VASP was used to calculate the minimum direct gap, formation energy and effective hole mass of 13 crystals of three elements with r2SCAN+D3(BJ), and the results were entered in the table.

```
crystal   structure  minimum direct gap (eV)  formation energy (eV/atom)  hole mass (mₑ)
Sb4Se3S3         Pm                     1.19                      −0.327             0.9
WMo2Se6          Cm                     1.57                      −0.706             0.9
Al8Se5S3       P3m1                     2.71                      −0.893             0.6
Ga2TeSe          Cm                     1.41                      −0.530             0.4
Ga3InSe4     P2_1/m                     1.20                      −0.658             0.3
Hf3Se5S          R3                     1.58                      −1.620             0.3
H2Se6C7         P-1                     1.10                       0.454             1.3
B2PN           Cmm2                     1.24                      −0.321             0.5
Sb4Se3S3       P2/m                     0.32                      −0.280             0.5
Hg2ICl         I4mm                     2.80                      −0.580             0.8
HgPbTe2         R3m                     0.90                      −0.153             0.4
LiSbTe2        R-3m                     0.99                      −0.520             0.6
Al6Se5S          Cm                     1.68                      −0.850             0.5
```

The crystals with the higher formation energy generally had the smaller minimum direct gap. An exception was Hg2ICl: its formation energy of −0.580 eV/atom was higher than the −1.620 eV/atom of Hf3Se5S, yet its minimum direct gap, 2.80 eV, was larger than that of Hf3Se5S, 1.58 eV. H2Se6C7 showed the highest formation energy in the table (0.454 eV/atom), while the lowest formation energy, −1.620 eV/atom, was found for Hf3Se5S. Averaged over the 5 crystals that contain sulfur, the formation energy was −0.794 eV/atom, and over the rest −0.377 eV/atom.